## Change in volume per atom, substitution energy and distance to the site's neighbours, calculated for oxygen-doped crystals that contain nitrogen

Using SevenNet-0 in SevenNet, the change in volume per atom, substitution energy and distance to the site's neighbours were calculated for 12 oxygen-doped crystals that contain nitrogen, and the results are tabulated below.

```
crystal   crystal structure                                                               defect  change in volume (%)  substitution energy (eV)  mean distance to neighbours (Å)
HfTiN                  Cmmm                                            O-doped, cell of 24 atoms                -0.633                     -0.81                            2.203
TaNb3N4               P-6m2                                            O-doped, cell of 32 atoms                -0.237                     -1.32                            2.282
ZrHfN2                P-6m2                                            O-doped, cell of 36 atoms                -0.035                     -1.43                            2.330
Si3Ge3N8                 Cc                                            O-doped, cell of 28 atoms                 0.105                     -1.59                            1.898
Ga5InN6                P3m1                                            O-doped, cell of 36 atoms                 0.726                     -1.61                            2.083
AlB5N6                   R3                                            O-doped, cell of 48 atoms                 0.432                     -1.80                            1.657
Ti2CN                  Pmmn                                            O-doped, cell of 32 atoms                -0.067                     -1.89                            2.165
GaAlN2                 P3m1                                            O-doped, cell of 36 atoms                 0.805                     -2.04                            2.029
Zr3Ge3N8                 R3                                            O-doped, cell of 28 atoms                 1.219                     -2.05                            2.078
YSc2InN4             I4/mmm                                            O-doped, cell of 32 atoms                -0.066                     -2.55                            2.387
Sc3AlN4                Pmmm  O-doped, +0.75% biaxial strain in the (100) plane, cell of 32 atoms                -0.350                     -3.27                            2.250
Ti4CN3                 R-3m                                            O-doped, cell of 32 atoms                -0.722                     -3.78                            2.142
```

- Values of substitution energy range from -3.78 eV for O-doped Ti4CN3 to -0.81 eV for O-doped HfTiN.
- The substitution energy does not follow the distance to the site's neighbours in any clear way here.
- O-doped Ti2CN (2.165 Å) and O-doped Ti4CN3 (2.142 Å) differ little in distance to the site's neighbours. Their substitution energy, however, is -1.89 eV and -3.78 eV respectively.

Defect energies are for neutral defects, with atoms exchanged with the pure elements.